Mean nearest-neighbour distance and maximum zone-centre phonon frequency without LO shift of crystals of space group I4/mmm

The table that follows gathers 7 crystals of space group I4/mmm together with their mean nearest-neighbour distance and maximum zone-centre phonon frequency without LO shift. The values are not measured but calculated, with PBE as implemented in VASP.

```json
[
  {"crystal": "NaLi2F3", "mean nearest-neighbour distance (Å)": 2.011, "max. phonon at Γ, no LO shift (cm⁻¹)": 464.00},
  {"crystal": "CsTi2P2", "mean nearest-neighbour distance (Å)": 2.740, "max. phonon at Γ, no LO shift (cm⁻¹)": 380.18},
  {"crystal": "Mg5Zn2O7", "mean nearest-neighbour distance (Å)": 2.125, "max. phonon at Γ, no LO shift (cm⁻¹)": 639.10},
  {"crystal": "Na4AsBr", "mean nearest-neighbour distance (Å)": 3.062, "max. phonon at Γ, no LO shift (cm⁻¹)": 194.15},
  {"crystal": "SrGa2Pd2", "mean nearest-neighbour distance (Å)": 2.723, "max. phonon at Γ, no LO shift (cm⁻¹)": 194.01},
  {"crystal": "Ca4As2O", "mean nearest-neighbour distance (Å)": 2.585, "max. phonon at Γ, no LO shift (cm⁻¹)": 408.19},
  {"crystal": "ScCu2", "mean nearest-neighbour distance (Å)": 2.695, "max. phonon at Γ, no LO shift (cm⁻¹)": 252.30}
]
```

There is a tendency, though not a strict one, for the mean nearest-neighbour distance to decrease as the maximum zone-centre phonon frequency without LO shift increases. I note an exception in CsTi2P2 and SrGa2Pd2. Although CsTi2P2 has a higher maximum zone-centre phonon frequency without LO shift (380.18 cm⁻¹) than SrGa2Pd2 (194.01 cm⁻¹), its mean nearest-neighbour distance of 2.740 Å is larger than the 2.723 Å found for SrGa2Pd2. Of the crystals in the table, Na4AsBr has the largest mean nearest-neighbour distance, 3.062 Å, and NaLi2F3 the smallest, 2.011 Å.